### Crystals with the Heusler structure compared by density of states near the Fermi level and Fermi velocity

For 6 crystals with the Heusler structure, the density of states near the Fermi level and Fermi velocity below were calculated with RPBE in VASP 6.6.1. Geometries were relaxed with PBEsol in a preceding step.

| crystal | DOS within 0.2 eV of the Fermi level (states/eV per atom) | mean Fermi velocity (×10⁵ m/s) |
|---|---|---|
| Al2CoIr | 0.395 | 3.4 |
| TiMnRh2 | 0.318 | 3.8 |
| MnRh2Sn | 0.472 | 4.3 |
| LuMnRh2 | 0.453 | 3.3 |
| Mg2CdAu | 0.281 | 12.8 |
| MnRh2Ge | 0.490 | 3.9 |

MnRh2Ge has the highest density of states near the Fermi level in the table (0.490 states/eV per atom), and Mg2CdAu has the lowest (0.281 states/eV per atom). Density of states near the Fermi level and Fermi velocity show no clear relation in this table.